This table covers 8 point defects in crystals that contain sulfur. For each crystal it gives the maximum gap near the Fermi level and maximum atomic spin moment. The values come from calculations with PBEsol in GPAW.

```
crystal      crystal structure                                                                   defect  max. gap near the Fermi level (eV)  max. spin moment of an atom (μB)
CdS                       Imm2        Mn-doped, −1% biaxial strain in the (110) plane, cell of 32 atoms                               0.670                              4.07
Zn3Cd3Se2S4               P3m1                               Cd vacancy (site 3 of 3), cell of 35 atoms                               0.976                              0.01
Mo4Te4SeS3                   –                                        Ta-doped, sheet, cell of 48 atoms                               1.049                              0.11
InS                          –                                                           12.5% P, sheet                               1.094                              0.17
Zn2SeS                   P-4m2                                                                 6.25% Mn                               1.241                              4.05
MoS2                         –                                                           7.14% P, sheet                               1.578                              0.10
ZnS                      I-4m2  H interstitial, −1% biaxial strain in the (001) plane, cell of 33 atoms                               1.688                              0.19
MgZn3S4                     Pm                                               As-doped, cell of 32 atoms                               1.766                              0.23
```

No crystal in the table has a maximum gap near the Fermi level above that of As-doped MgZn3S4, which is 1.766 eV. No crystal has one below that of Mn-doped CdS, which is 0.670 eV. Compare the maximum gap near the Fermi level with the maximum atomic spin moment. No clear pattern appears.